For 8 crystals that contain iodine, the table reports the band gaps, computed at the PBE level in VASP. Unlike the other columns, the mean atomic mass is obtained from the formula alone.

```json
[
  {"crystal": "KV2I3O13", "structure": "Ima2", "mean atomic mass (u)": 38, "band gap (eV)": 1.52},
  {"crystal": "NaI", "structure": "P6_3/mmc", "mean atomic mass (u)": 75, "band gap (eV)": 3.52},
  {"crystal": "KI", "structure": "rock salt", "mean atomic mass (u)": 83, "band gap (eV)": 3.85},
  {"crystal": "NaMgI3", "structure": "cubic perovskite", "mean atomic mass (u)": 86, "band gap (eV)": 1.19},
  {"crystal": "NaCaI3", "structure": "cubic perovskite", "mean atomic mass (u)": 89, "band gap (eV)": 2.40},
  {"crystal": "Ga3I2", "structure": "R-3c", "mean atomic mass (u)": 93, "band gap (eV)": 0.00},
  {"crystal": "ZrSnI", "structure": "P4/nmm", "mean atomic mass (u)": 112, "band gap (eV)": 0.00},
  {"crystal": "TaGeI", "structure": "P4/nmm", "mean atomic mass (u)": 127, "band gap (eV)": 0.00}
]
```

The mean atomic mass and the band gap broadly move in opposite directions: where the mean atomic mass is higher, the band gap is usually smaller. KI and KV2I3O13 run against the tendency: with a mean atomic mass of 83 u against 38 u, KI has the higher mean atomic mass, whereas its band gap, 3.85 eV against 1.52 eV, is larger.